Crystals of space group P3m1: computed volume per atom, minimum direct gap and formation energy

For 9 crystals of space group P3m1, the volume per atom, minimum direct gap and formation energy were obtained from PBEsol+D3 calculations carried out in GPAW 26.7.0, and the results are compiled below. The mean atomic mass is not a calculated result but follows directly from the chemical formula.

| crystal | volume per atom (Å³) | minimum direct gap (eV) | formation energy (eV/atom) | mean atomic mass (u) |
|---|---|---|---|---|
| Al2TeSe | 26.872 | 1.28 | -0.4429 | 65 |
| Ga3AsP2 | 21.049 | 1.22 | -0.3554 | 58 |
| Al4Se3S | 23.303 | 2.15 | -0.7176 | 47 |
| In4Se3S | 27.299 | 0.47 | -0.5220 | 91 |
| MgZn2Se3 | 22.882 | 1.55 | -0.8234 | 65 |
| Al6AsP5 | 20.643 | 1.99 | -0.5432 | 33 |
| MgZn2S3 | 19.789 | 2.33 | -1.0703 | 42 |
| Ga4Se3S | 23.117 | 0.94 | -0.6014 | 68 |
| Al3Sb2As | 26.605 | 0.49 | -0.1809 | 67 |

A larger volume per atom is generally accompanied by a higher mean atomic mass, although the trend is not strict. This tendency is not followed by Al2TeSe and Ga4Se3S. Although the volume per atom of Al2TeSe is larger (26.872 Å³ against 23.117 Å³), its mean atomic mass of 65 u is lower than the 68 u of Ga4Se3S. The volumes per atom range from 19.789 Å³ for MgZn2S3 to 27.299 Å³ for In4Se3S. The volume per atom neither rises nor falls consistently in the series Al4Se3S 23.303 Å³, Ga4Se3S 23.117 Å³, In4Se3S 27.299 Å³, which differs only in one element taken from successive periods of the same group. The mean volume per atom is 24.695 Å³ for the 5 members that contain selenium and 22.021 Å³ for the remainder of the set.